Calculated minimum direct gap and mean nearest-neighbour distance of crystals of four elements

The table lists the minimum direct gap and mean nearest-neighbour distance of 7 crystals of four elements, as calculated with r2SCAN in VASP 6.6.1.

```
crystal             minimum direct gap (eV)  mean nearest-neighbour distance (Å)
LuScC3N6 (Cm)                         2.601                               1.4076
Y3Sc2In3N8 (Cm)                       1.637                               2.3211
YSc2InN4 (Cmmm)                       1.159                               2.3149
ScCuNF (P3m1)                         1.675                               1.9516
LaTa2AlSe8 (C2)                       0.754                               2.5141
ZrGe2SnO6 (P4/mmm)                    1.932                               2.1819
KYZr2O6 (P4/mmm)                      3.572                               2.2048
```

Where the mean nearest-neighbour distance is larger, the minimum direct gap is usually smaller. One exception is given by KYZr2O6 and ScCuNF, with values of mean nearest-neighbour distance of 2.2048 Å and 1.9516 Å and values of minimum direct gap of 3.572 eV and 1.675 eV. Here the crystal with the larger mean nearest-neighbour distance, KYZr2O6, has the larger minimum direct gap. For ZrGe2SnO6 and KYZr2O6, the values of mean nearest-neighbour distance lie close together (2.1819 Å, 2.2048 Å), whereas those of minimum direct gap do not (1.932 eV, 3.572 eV). The largest mean nearest-neighbour distance in the table is found for LaTa2AlSe8 (2.5141 Å), the smallest for LuScC3N6 (1.4076 Å).